Calculated maximum gap near the Fermi level and change in volume per atom for point defects in crystals that contain tin

These 14 point defects in crystals that contain tin are listed with their maximum gap near the Fermi level and change in volume per atom, which we calculated with PBEsol in the unnamed code.

```
crystal     crystal structure                      defect  max. gap near the Fermi level (eV)  change in volume (%)
Sr4SnO6                  R-3c  Ge-doped, cell of 44 atoms                                 3.0                 -1.48
SnSiO4                 C222_1  Ga-doped, cell of 24 atoms                                 3.0                 -0.72
Ca2SnO4                  Pbam  Ge-doped, cell of 56 atoms                                 2.8                 -1.18
Si2Ge3SnN8                 Pm   S-doped, cell of 28 atoms                                 1.7                  4.30
Os3Sn15O14                 Cm   F-doped, cell of 32 atoms                                 1.5                  0.95
Sn2SeS3                  R-3m  Br-doped, cell of 24 atoms                                 0.7                  0.27
SnS2                    Fd-3m                      25% Si                                 0.7                 -5.63
BeSnAs2                 I-42d  Al-doped, cell of 32 atoms                                 0.6                 -1.54
Si3Ge5Sn2                  C2  Al-doped, cell of 30 atoms                                 0.4                  0.79
SnO2                     Pbcn                     12.5% F                                 0.4                  6.07
ZnSnP2                  I-42d   N-doped, cell of 32 atoms                                 0.3                 -3.09
CdSnP2                  I-42d  Ag-doped, cell of 32 atoms                                 0.3                 -0.88
Sn2S3                    Pnma                    12.5% Bi                                 0.3                  1.90
Cu2ZnSnSe4              I-42m  Cd-doped, cell of 32 atoms                                 0.2                  2.83
```

The change in volume per atom spans from SnS2 with 25% Si, at -5.63 %, to SnO2 with 12.5% F, at 6.07 %. In this table, maximum gap near the Fermi level and change in volume per atom show no clear relation.